**Computed volume per atom, formation energy and density of some crystals of three elements**

The table collects calculated volume per atom, formation energy and density for 12 crystals of three elements. The method was r2SCAN+D3(BJ), and the program VASP 6.6.1.

| crystal | structure | volume per atom (Å³) | formation energy (eV/atom) | density (g/cm³) |
|---|---|---|---|---|
| AlPO4 | I-42m | 11.7 | -2.5750 | 2.9 |
| ZrSeS | P2_1/m | 24.3 | -1.7211 | 4.6 |
| ZnSeCl | P2_1/m | 21.6 | -0.8288 | 4.6 |
| CsPbBr3 | cubic perovskite | 41.0 | -1.6521 | 4.7 |
| Sn2SeS3 | Cm | 23.9 | -0.5385 | 4.8 |
| In2SeS | Pm | 28.0 | -0.7029 | 5.1 |
| As4SeS | P-3m1 | 21.6 | -0.0244 | 5.3 |
| Sn3Se4S2 | P-3m1 | 25.2 | -0.4753 | 5.4 |
| BiSbTe3 | Cm | 33.9 | -0.1994 | 7.0 |
| MoTeSe | P6_3mc | 22.8 | -0.5055 | 7.4 |
| WMo3Te8 | Pm | 25.8 | -0.2450 | 8.0 |
| Re2Te3Se | P2_1/m | 24.3 | -0.0814 | 9.5 |

Crystals with a higher density mostly have a higher formation energy as well. The tendency has exceptions. One is MoTeSe, which has a higher density than As4SeS (7.4 g/cm³ against 5.3 g/cm³) but a formation energy of -0.5055 eV/atom, lower than the -0.0244 eV/atom of As4SeS. Looking down the column for density, we find the highest value for Re2Te3Se (9.5 g/cm³) and the lowest for AlPO4 (2.9 g/cm³).